Below are the gap between filled and empty levels and maximum atomic spin moment of 8 point defects in crystals that contain hafnium, each obtained from an r2SCAN+D3(BJ) calculation in the unnamed code.

| crystal | crystal structure | defect | gap between filled and empty levels (eV) | max. spin moment of an atom (μB) |
|---|---|---|---|---|
| HfTiO4 | I-4m2 | V-doped, cell of 30 atoms | 0.000 | 0.833 |
| HfSe2 | CdI2 type | Nb-doped, cell of 27 atoms | 0.000 | 0.540 |
| BaHfN2 | P4/nmm | Ge-doped, cell of 32 atoms | 0.000 | 0.315 |
| HfO2 | Pca2_1 | 6.25% Y | 0.000 | 0.102 |
| HfSiO4 | I4_1/amd | Rh-doped, cell of 48 atoms | 0.623 | 0.552 |
| Hf2SeS3 | P3m1 | Se vacancy, cell of 23 atoms | 0.083 | 0.000 |
| HfNb3O6 | R-3 | Ta-doped, cell of 40 atoms | 0.077 | 0.068 |
| Hf3Ge3N8 | Imm2 | C-doped, cell of 28 atoms | 0.612 | 0.390 |

Range of the maximum atomic spin moment: from 0.000 μB for the Se vacancy in Hf2SeS3 to 0.833 μB for V-doped HfTiO4. No clear relation between the maximum atomic spin moment and the gap between filled and empty levels is seen in this table.